The band gap and ionisation energy given here for 7 films that contain silicon were calculated, with optB88-vdW as the method and CP2K as the code. The geometries used here come from an earlier relaxation with PBE.

<table>
<tr><th>crystal</th><th>crystal structure</th><th>film</th><th>band gap (eV)</th><th>ionisation energy (eV)</th></tr>
<tr><td>SiGeO4(001)</td><td>P2_1</td><td>14.3 Å</td><td>2.6</td><td>8.274</td></tr>
<tr><td>SiC(110)</td><td>zinc blende</td><td>7.8 Å, H-capped</td><td>2.3</td><td>5.374</td></tr>
<tr><td>SiGe3(11-20)</td><td>P3m1</td><td>6.0 Å, H-capped</td><td>2.0</td><td>5.281</td></tr>
<tr><td>Si3N4(0001)</td><td>P6_3/m</td><td>7.3 Å</td><td>1.9</td><td>6.010</td></tr>
<tr><td>ZnAg2SiSe4(100)</td><td>I-4</td><td>15.0 Å</td><td>1.0</td><td>5.784</td></tr>
<tr><td>TiSiC2(11-20)</td><td>P6_3mc</td><td>8.0 Å</td><td>0.9</td><td>4.602</td></tr>
<tr><td>SiGe4(100)</td><td>C2/m</td><td>17.4 Å, H-capped</td><td>0.6</td><td>4.239</td></tr>
</table>

In most cases, the crystal with the larger band gap also has the higher ionisation energy. Against the tendency, the ionisation energy of SiC(110) is lower than that of Si3N4(0001) (5.374 eV against 6.010 eV), even though SiC(110) has the larger band gap (2.3 eV against 1.9 eV). At the top of the range in band gap sits SiGeO4(001) with 2.6 eV, and at the bottom SiGe4(100) with 0.6 eV.